Calculations with PBEsol in GPAW 26.7.0 provide the electron affinity and ionisation energy of the 11 films that contain titanium shown in the table below.

| crystal | crystal structure | film | electron affinity (eV) | ionisation energy (eV) |
|---|---|---|---|---|
| TiTl2F6(11-20) | P-3m1 | 11.8 Å | 3.9 | 7.6 |
| HfTiO4(100) | Pmn2_1 | 3.9 Å | 3.3 | 7.6 |
| Hf2Ti2SO7(100) | – | 8 Å, S at the surface | 4.5 | 7.3 |
| Ti3Zn2O8(0001) | R-3m | 9.4 Å | 4.3 | 6.8 |
| TiMoN2O2(001) | C2/m | 12.6 Å | 5.1 | 6.4 |
| TiSiO4(110) | Imm2 | 4.9 Å | 5.6 | 6.2 |
| TiRuO4(110) | I4_1md | 4.6 Å | 6.1 | 6.2 |
| Li2TiO3(010) | Immm | 3.9 Å | 2.8 | 6.0 |
| TiCu4S4(001) | I-42m | 10.5 Å | 4.8 | 5.6 |
| Ti2N2O(110) | Cmc2_1 | 5.1 Å | 2.6 | 4.9 |
| BaTiS4(110) | C2/c | 12.7 Å | 3.5 | 4.8 |

TiRuO4(110) stands at the upper end of the range, with an electron affinity of 6.1 eV, and Ti2N2O(110) at the lower end, with 2.6 eV. The electron affinity and the ionisation energy show no discernible correlation here.